**Computed distance to the site's neighbours and density of states near the Fermi level of selected point defects in crystals that contain nickel**

For 18 point defects in crystals that contain nickel, the table reports the distance to the site's neighbours and density of states near the Fermi level, computed at the PBE level in CP2K.

| crystal | crystal structure | defect | mean distance to neighbours (Å) | DOS within 0.4 eV of the Fermi level (states/eV per atom) |
|---|---|---|---|---|
| NiPdSiGe | Pmm2 | 12.5% Sn | 2.743 | 0.30 |
| Ni3PtSi4 | R3 | 25% Al | 2.664 | 0.31 |
| NiPtSi2 | Pmc2_1 | 25% Cu | 2.611 | 0.32 |
| LuNi2B2C | I4/mmm | 25% Al | 2.225 | 0.35 |
| Ni3PtSi2Ge2 | Pm | 16.7% Cu | 2.691 | 0.35 |
| NiSi2 | fluorite | 25% Zn | 2.508 | 0.41 |
| Al3Ni | Cmmm | 12.5% Pd | 2.776 | 0.43 |
| TiNiPt2Si4 | Pm | 25% Al | 2.595 | 0.46 |
| YNi2B2C | I4/mmm | 25% Cu | 2.178 | 0.46 |
| Hf3Ni2Si3 | Cmcm | 16.7% Ge | 2.482 | 0.47 |
| Al4NiIr2Ru | R-3m | 25% Fe | 2.593 | 0.48 |
| Ta3NiSi4 | Pm | 25% As | 2.663 | 0.48 |
| NiAsSe | P2_13 | P-doped, cell of 24 atoms | 2.367 | 0.50 |
| Al3Ni5 | Cmmm | 5% Cu, −2% biaxial strain in the (001) plane | 2.579 | 0.50 |
| LaNi2As2 | P4/nmm | 12.5% Si | 2.356 | 0.51 |
| TiNiSi2 | P4/mmm | Ta-doped, cell of 32 atoms | 2.674 | 0.53 |
| SrNi2As2 | I4/mmm | 10% P, +3% biaxial strain in the (001) plane | 2.235 | 0.60 |
| Ni5Te8 | P-3m1 | Zn-doped, cell of 26 atoms | 2.768 | 0.65 |

Of the crystals listed, Al3Ni with 12.5% Pd has the largest distance to the site's neighbours (2.776 Å) and YNi2B2C with 25% Cu the smallest (2.178 Å). The distance to the site's neighbours does not follow the density of states near the Fermi level in any evident way within this set. The 3 crystals that contain arsenic have a mean distance to the site's neighbours of 2.319 Å, compared with 2.583 Å for the others.